Films with (010) faces: surface energy and mean nearest-neighbour distance

This table gives calculated surface energy and mean nearest-neighbour distance for 10 films with (010) faces. All values come from SevenNet-l3i5 calculations that we run in SevenNet.

```
crystal         crystal structure    film  surface energy (J/m²)  mean nearest-neighbour distance (Å)
NiRuSiGe(010)              Pmn2_1  11.0 Å                  1.678                                2.367
FeSb2(010)                   Pnnm  12.9 Å                  0.709                                2.546
Ga3SbAs2(010)                Imm2  18.8 Å                  0.558                                2.512
CoNiGe2(010)               Pmn2_1   5.3 Å                  1.582                                2.368
Ir3RuO8(010)                 Cmmm   9.5 Å                  1.384                                1.964
Al3CoNiPt(010)               Amm2   6.2 Å                  1.283                                2.474
TaNb2C3(010)                 Immm   9.0 Å                  1.540                                2.167
GaAl3As4(010)                  Cm   8.0 Å                  0.600                                2.448
LaInCu2O4(010)               C2/m   7.3 Å                  0.562                                1.920
TiTaO4(010)                  Cmmm  10.1 Å                  0.546                                1.963
```

At 2.546 Å, the mean nearest-neighbour distance of FeSb2(010) is the largest mean nearest-neighbour distance in the table. The smallest mean nearest-neighbour distance belongs to LaInCu2O4(010), with 1.920 Å. In this table, the mean nearest-neighbour distance and the surface energy show no clear relation. With a mean nearest-neighbour distance of 1.964 Å for Ir3RuO8(010) and 1.963 Å for TiTaO4(010), the two crystals are almost equal in this respect, yet the surface energy is 1.384 J/m² for Ir3RuO8(010) and 0.546 J/m² for TiTaO4(010).